**Densities of crystals that contain carbon**

Here are 10 crystals that contain carbon. The columns show densities. These are calculated values. The method is TM, and the program is VASP. The atomic mass values are not results of the calculations. They follow from the composition in the formula.

| crystal | mean atomic mass (u) | density (g/cm³) |
|---|---|---|
| MgCN2 (R-3m) | 16 | 2.5 |
| TiSi2C3 (P3m1) | 23 | 3.5 |
| ZrNb3CN3 (Amm2) | 53 | 7.9 |
| GaMo2C (P6_3/mmc) | 68 | 8.7 |
| LiTlC (half-Heusler) | 74 | 8.8 |
| Hf2InC (P6_3/mmc) | 121 | 11.6 |
| Hf3C2 (R-3m) | 112 | 12.7 |
| Ta2WMoC4 (Pmm2) | 86 | 13.2 |
| Ta3C2 (R-3m) | 113 | 14.9 |
| Ta2C (P-31m) | 125 | 15.1 |

The top value of the density belongs to Ta2C: 15.1 g/cm³. The bottom value belongs to MgCN2: 2.5 g/cm³. The density and the mean atomic mass tend to rise together. A higher density usually comes with a higher mean atomic mass. Some crystals may not follow.

Ta2WMoC4 and Hf2InC break this trend. Ta2WMoC4 has the higher density of the two, 13.2 g/cm³ against 11.6 g/cm³. Yet its mean atomic mass is lower: 86 u against 121 u. Hf2InC has the heavier atoms. Yet it is the less dense of the two. The reason is volume. Each atom of Hf2InC takes up 17.3 Å³, against 10.9 Å³ for Ta2WMoC4. Density is mean atomic mass over volume per atom. The extra volume more than makes up for the extra mass. Averages help here. The 3 crystals that contain tantalum reach a mean density of 14.4 g/cm³. The rest give a mean of 8.0 g/cm³.